Calculated maximum atomic spin moment and gap between filled and empty levels for point defects in crystals that contain germanium

This table gives calculated values of the maximum atomic spin moment and gap between filled and empty levels for 8 point defects in crystals that contain germanium. All calculations were carried out with HSE06 in VASP 6.6.1. Each crystal structure was first relaxed with PBE, and the calculations were then performed on the relaxed structures.

```
crystal    crystal structure                                      defect  max. spin moment of an atom (μB)  gap between filled and empty levels (eV)
Si2GeN4               P2_1/m                                     6.25% C                               0.4                                       2.1
Si5GeN8                   Pm  Si vacancy (site 2 of 5), cell of 27 atoms                               0.6                                       0.8
Zn2GeSnN4                 Pc                                     12.5% C                               0.3                                       0.6
TiGeO4                  Pnc2                  Al-doped, cell of 24 atoms                               0.3                                       0.2
Si3Ge3N8                  R3                   B-doped, cell of 28 atoms                               0.1                                       0.0
Mg2TiGeO6                 R3         Mg-on-Ti antisite, cell of 40 atoms                               0.3                                       0.0
Ge3N4                  Fd-3m                                     6.25% C                               0.3                                       0.0
Ge5SnN8                 R-3m                                      20% Ga                               0.2                                       0.0
```

As the maximum atomic spin moment becomes larger, the gap between filled and empty levels mostly becomes larger too, with some exceptions. Compare the Si vacancy in Si5GeN8 with Si2GeN4 with 6.25% C: the Si vacancy in Si5GeN8 has the larger maximum atomic spin moment (0.6 μB against 0.4 μB) but the smaller gap between filled and empty levels (0.8 eV against 2.1 eV). The maximum atomic spin moment ranges from 0.1 μB for B-doped Si3Ge3N8 to 0.6 μB for the Si vacancy in Si5GeN8.